Calculations with BEEF-vdW in VASP 6.6.1 gave the density, minimum direct gap, volume per atom and formation energy of 6 crystals of two elements shown in the table.

\begin{tabular}{lrrrr}
\hline
crystal & density (g/cm³) & minimum direct gap (eV) & volume per atom (Å³) & formation energy (eV/atom) \\
\hline
SiSe2 (C222\_1) & 3.47 & 1.9 & 29.684 & -0.286 \\
MgS (P4\_2/mnm) & 1.94 & 3.5 & 24.134 & -1.514 \\
La2O3 (R-3) & 5.62 & 3.9 & 19.264 & -3.449 \\
Ta2O5 (Pbam) & 6.00 & 3.1 & 17.465 & -2.810 \\
Ta2O5 (Cmmm) & 7.38 & 2.9 & 14.194 & -2.867 \\
Mg2C (antifluorite) & 2.47 & 1.3 & 13.577 & 0.207 \\
\hline
\end{tabular}

In most cases, the higher the formation energy, the lower the density. One exception: formation energy is -0.286 eV/atom for SiSe2 and -1.514 eV/atom for MgS, while density is 3.47 g/cm³ for SiSe2 and 1.94 g/cm³ for MgS, so the density of SiSe2 is higher despite its higher formation energy.

Crystals that contain oxygen (3 entries) have a mean density of 6.33 g/cm³, the others one of 2.63 g/cm³. Density: maximum 7.38 g/cm³ for Ta2O5 (Cmmm), minimum 1.94 g/cm³ for MgS.